The following table gives the calculated minimum direct gap and mean nearest-neighbour distance for each of 17 crystals of three elements. All values were obtained with rev-vdW-DF2 in CP2K 2026.2.

| crystal | minimum direct gap (eV) | mean nearest-neighbour distance (Å) |
|---|---|---|
| Li2HfF6 (P-31m) | 7.89 | 2.010 |
| Li2CO3 (C2/c) | 5.11 | 1.506 |
| KClO4 (F-43m) | 4.61 | 1.771 |
| SrHfO3 (Imma) | 4.10 | 2.166 |
| SnSiO4 (F-43m) | 2.72 | 1.669 |
| RbLiSe (P4/nmm) | 2.24 | 2.943 |
| Rb2PtCl6 (Fm-3m) | 1.60 | 2.611 |
| MoSeS (R3m) | 1.59 | 2.468 |
| ScAgSe2 (P-3m1) | 1.17 | 2.761 |
| GaAuCl4 (C2/m) | 1.07 | 2.450 |
| YGa2N3 (Immm) | 0.72 | 2.152 |
| Zn2TeSe (P-4m2) | 0.69 | 2.548 |
| Ga2InN3 (Imm2) | 0.48 | 2.002 |
| Cd4Se3S (P-43m) | 0.47 | 2.619 |
| Sn4Se7S (Pm) | 0.47 | 2.747 |
| KSnSb (P6_3mc) | 0.42 | 3.162 |
| Bi2TeSe2 (R-3m) | 0.40 | 3.000 |

The largest mean nearest-neighbour distance in the table belongs to KSnSb (3.162 Å), the smallest to Li2CO3 (1.506 Å). On the whole, crystals with a larger minimum direct gap have a smaller mean nearest-neighbour distance. One exception is RbLiSe. Its minimum direct gap of 2.24 eV exceeds the 0.48 eV of Ga2InN3, while its mean nearest-neighbour distance, at 2.943 Å, is larger than that of Ga2InN3, at 2.002 Å.